### Reading a table of density of states near the Fermi level and outward shift of the neighbours for point defects in crystals that contain aluminium

We calculated the density of states near the Fermi level and outward shift of the neighbours of 8 point defects in crystals that contain aluminium with PBE, running the calculations in VASP 6.6.1. The table gathers the results.

| crystal | crystal structure | defect | DOS within 0.4 eV of the Fermi level (states/eV per atom) | mean outward shift of neighbours (Å) |
|---|---|---|---|---|
| MnAlAu2 | Heusler | Au-on-Al antisite, cell of 32 atoms | 0.42 | 0.11 |
| AlInTe2 | R-3m | Al-on-Te antisite, cell of 28 atoms | 0.25 | 0.08 |
| Al4NiRhRu2 | R-3m | Al-on-Ru antisite, cell of 32 atoms | 0.31 | 0.02 |
| AlCuPt2 | P4/mmm | Al-on-Cu antisite, cell of 32 atoms | 0.21 | 0.01 |
| TaNbAl6 | C2/m | Ta-on-Al antisite (next to 8 Al, 1 Nb and 3 Ta), cell of 24 atoms | 0.31 | 0.00 |
| SrAl4 | I4/mmm | Sr vacancy, cell of 24 atoms | 0.29 | -0.02 |
| AlGaAsN | R3m | Al-on-Ga antisite, cell of 28 atoms | 0.16 | -0.03 |
| TiAl5CoMo | P4/mmm | Co-on-Al antisite (next to 8 Al and 4 Mo), cell of 32 atoms | 0.84 | -0.03 |

Plotting density of states near the Fermi level against outward shift of the neighbours for these crystals would give no clear trend.